Tabulated are calculated band gaps (RPBE, Quantum ESPRESSO) for 7 crystals of space group I-4 that contain oxygen. Geometries come from an earlier relaxation with PBEsol. The mean atomic mass is not a calculated result but follows from the formula.

| crystal | mean atomic mass (u) | band gap (eV) |
|---|---|---|
| Hf2SiGeO8 | 48.81 | 4.796 |
| Zr2SiGeO8 | 34.26 | 4.229 |
| HfSiGeSnO8 | 43.83 | 2.915 |
| BaSrHfTiO6 | 54.73 | 2.702 |
| YV2BiO8 | 43.98 | 2.467 |
| YV2InO8 | 36.13 | 2.124 |
| SiGeSn2O8 | 38.84 | 1.784 |

Across the table, the mean atomic mass gives little indication of the band gap. Extremes of band gap: Hf2SiGeO8 at 4.796 eV and SiGeSn2O8 at 1.784 eV. The 4 crystals that contain germanium have a mean band gap of 3.431 eV, against 2.431 eV for the rest. Measured band gaps are usually larger than those calculated with RPBE.